Crystals that contain cobalt compared by maximum atomic spin moment, formation energy and volume per atom

This table contains calculated values of maximum atomic spin moment, formation energy and volume per atom for 17 crystals that contain cobalt. All calculations were done in VASP 6.6.1 using PBE+U.

| crystal | max. spin moment of an atom (μB) | formation energy (eV/atom) | volume per atom (Å³) |
|---|---|---|---|
| CoAg2SnO4 (Pc) | 2.7 | -1.10 | 15.62 |
| MnCo2B2O6 (Pnnm) | 4.6 | -2.12 | 10.03 |
| SrCo2P2O8 (P-1) | 2.7 | -2.59 | 14.13 |
| Co2BiAsO6 (Cmcm) | 2.7 | -1.56 | 13.65 |
| Mg4Co6O13 (Fmm2) | 3.0 | -1.78 | 13.50 |
| BaCo2Sb2O7 (C2) | 2.9 | -1.84 | 18.54 |
| Co2CuAgF6 (P2_1/m) | 2.8 | -1.85 | 12.67 |
| Sr5Cr3Co2O14 (P1) | 3.1 | -2.43 | 13.42 |
| FeCo4O5 (P-1) | 3.7 | -1.30 | 9.96 |
| Na2CrCoO4 (C2/c) | 2.9 | -1.91 | 10.18 |
| MnZn7Co2O10 (P3m1) | 4.5 | -1.69 | 12.57 |
| Zn2CoNiO4 (C2/m) | 2.7 | -1.43 | 9.91 |
| Mg2MnCoO5 (Ima2) | 3.2 | -2.20 | 10.61 |
| Mn2CoWO6 (R3) | 4.6 | -1.98 | 11.74 |
| K2ZrCo3F12 (R-3m) | 2.8 | -2.99 | 17.27 |
| Ba2AlCoO5 (Imma) | 2.8 | -2.65 | 14.04 |
| TiCo4SiO8 (P1) | 2.7 | -2.17 | 10.42 |

No clear relation between the formation energy and the volume per atom can be seen in this table.